Calculations with LDA, run in SIESTA 5.4.2, provide the volume per atom and density of the 18 crystals of three elements below. The mean atomic mass listed here derives from the formula and needs no calculation.

| crystal | structure | mean atomic mass (u) | volume per atom (Å³) | density (g/cm³) |
|---|---|---|---|---|
| IrRuO4 | P-42_1m | 59.5 | 10.18 | 9.7 |
| ZrNbO4 | P2_1 | 41.4 | 10.97 | 6.3 |
| LiNbO3 | R3m | 29.6 | 12.04 | 4.1 |
| RbZnF3 | cubic perovskite | 41.6 | 13.16 | 5.2 |
| SrCaF4 | P4/mmm | 33.9 | 13.95 | 4.0 |
| MgHfF6 | R-3 | 39.6 | 14.95 | 4.4 |
| ReMo3S8 | Imm2 | 60.9 | 16.66 | 6.1 |
| SrPd2Si2 | I4/mmm | 71.3 | 17.74 | 6.7 |
| Ga2AsP | I-42d | 61.3 | 21.13 | 4.8 |
| CaMg14W | P-6m2 | 35.3 | 21.24 | 2.8 |
| Mg10GeBi | C2 | 43.7 | 21.62 | 3.4 |
| W4Te7Se | Pm | 142.3 | 23.91 | 9.9 |
| BaClF | half-Heusler | 63.9 | 24.96 | 4.3 |
| Ga3Sb2P | P3m1 | 80.6 | 25.40 | 5.3 |
| WMoSe6 | P4/mmm | 94.2 | 29.16 | 5.4 |
| Sn4Te7Se | P3m1 | 120.6 | 29.71 | 6.7 |
| Al2InSb3 | I-4m2 | 89.0 | 30.29 | 4.9 |
| In2TeSe | P-6m2 | 109.1 | 31.31 | 5.8 |

No crystal here exceeds In2TeSe in volume per atom (31.31 Å³), and none falls below IrRuO4 (10.18 Å³). In most pairs of crystals, the one with the higher mean atomic mass also has the larger volume per atom.

Compared with CaMg14W, IrRuO4 has a higher mean atomic mass (59.5 u against 35.3 u) and still a volume per atom that is smaller (10.18 Å³ against 21.24 Å³). Another exception appears with Al2InSb3 and W4Te7Se. Although W4Te7Se has the higher mean atomic mass, 142.3 u compared with 89.0 u for Al2InSb3, its volume per atom of 23.91 Å³ is smaller than that of Al2InSb3, which is 30.29 Å³. A mean volume per atom of 11.06 Å³ holds for the 3 crystals that contain oxygen, against 22.35 Å³ for the rest.